### Calculated band gap and electron affinity of films that contain lanthanum

The table lists the band gap and electron affinity of 7 films that contain lanthanum, calculated with HSE06 in VASP. All crystal structures had first been relaxed with r2SCAN.

```json
[
  {"crystal": "LaCuSeO(100)", "crystal structure": "P4/nmm", "film": "8.0 Å", "band gap (eV)": 2.352, "electron affinity (eV)": 1.9},
  {"crystal": "LaBiTe2O(110)", "crystal structure": "P4/nmm", "film": "8.5 Å", "band gap (eV)": 0.907, "electron affinity (eV)": 3.9},
  {"crystal": "LaCuO2(11-20)", "crystal structure": "R-3m", "film": "5.7 Å", "band gap (eV)": 3.013, "electron affinity (eV)": 1.3},
  {"crystal": "LaVO4(110)", "crystal structure": "I4_1/amd", "film": "5.3 Å", "band gap (eV)": 4.885, "electron affinity (eV)": 3.3},
  {"crystal": "LaSeF(11-20)", "crystal structure": "P6_3/mmc", "film": "4.2 Å", "band gap (eV)": 2.748, "electron affinity (eV)": 3.7},
  {"crystal": "La2ZnNiO6(11-20)", "crystal structure": "R-3", "film": "5.5 Å", "band gap (eV)": 1.570, "electron affinity (eV)": 5.6},
  {"crystal": "LaLuO3(11-20)", "crystal structure": "P3m1", "film": "7.5 Å", "band gap (eV)": 3.863, "electron affinity (eV)": 1.2}
]
```

Where the electron affinity is larger, the band gap tends to be smaller. The tendency does not hold for LaVO4(110) against LaCuO2(11-20). With an electron affinity of 3.3 eV against 1.3 eV, LaVO4(110) still has a band gap of 4.885 eV, which is larger than the 3.013 eV of LaCuO2(11-20). At 4.885 eV, the band gap of LaVO4(110) is the largest. At 0.907 eV, that of LaBiTe2O(110) is the smallest.